Point defects in crystals that contain cadmium and their maximum gap near the Fermi level and maximum atomic spin moment

This table covers 15 point defects in crystals that contain cadmium. For each crystal it gives the maximum gap near the Fermi level and maximum atomic spin moment. The values come from calculations with PBEsol in VASP.

\begin{tabular}{lrrrr}
\hline
crystal & crystal structure & defect & max. gap near the Fermi level (eV) & max. spin moment of an atom (μB) \\
\hline
CdCl2 & – & Se-doped, sheet, cell of 36 atoms & 2.88 & 0.444 \\
HfCdAs2O8 & I-4m2 & Ge-doped, cell of 36 atoms & 2.66 & 0.097 \\
Na2CdSiO4 & C222\_1 & Ga-doped, cell of 32 atoms & 2.29 & 0.129 \\
CdI2 & – & 4.17\% S, sheet & 2.25 & 0.391 \\
Al2CdS4 & I-4 & In-doped, cell of 35 atoms & 2.12 & 0.253 \\
CdTiO3 & R-3 & 8.33\% N & 2.03 & 0.467 \\
CsCdCl3 & cubic perovskite & Cs vacancy, cell of 39 atoms & 1.66 & 0.032 \\
Mg2ZnCdO4 & Pm & Mg vacancy (site 2 of 2), +0.8\% biaxial strain in the (001) plane, cell of 31 atoms & 1.49 & 0.288 \\
ZnBe2CdO4 & Pm & Be vacancy (site 1 of 2), cell of 31 atoms & 1.42 & 0.434 \\
Ga2CdO4 & spinel & Ga vacancy, cell of 27 atoms & 1.37 & 0.358 \\
Zn4CdSe4S & R3m & Sb-doped, cell of 30 atoms & 0.77 & 0.242 \\
Mg3CdH5F3 & Amm2 & H vacancy (site 2 of 2), cell of 23 atoms & 0.75 & 0.149 \\
CdS & Imm2 & Mn-doped, −1\% biaxial strain in the (110) plane, cell of 32 atoms & 0.72 & 4.172 \\
CdSbS2Br & C2/m & 25\% Si & 0.39 & 0.238 \\
ScInCdO4 & R3m & far pair of N dopants, cell of 28 atoms & 0.37 & 0.468 \\
\hline
\end{tabular}

No crystal in the table has a maximum atomic spin moment above that of Mn-doped CdS, which is 4.172 μB. No crystal has one below that of the Cs vacancy in CsCdCl3, which is 0.032 μB. Sort the crystals by maximum atomic spin moment. The maximum gap near the Fermi level then follows no clear trend. CdTiO3 with 8.33% N (0.467 μB) and ScInCdO4 (far pair of N dopants) (0.468 μB) are close in maximum atomic spin moment. In maximum gap near the Fermi level they are far apart, at 2.03 eV and 0.37 eV. Take the 4 crystals that contain sulfur. Their maximum atomic spin moments average 1.226 μB. The remaining crystals average 0.296 μB.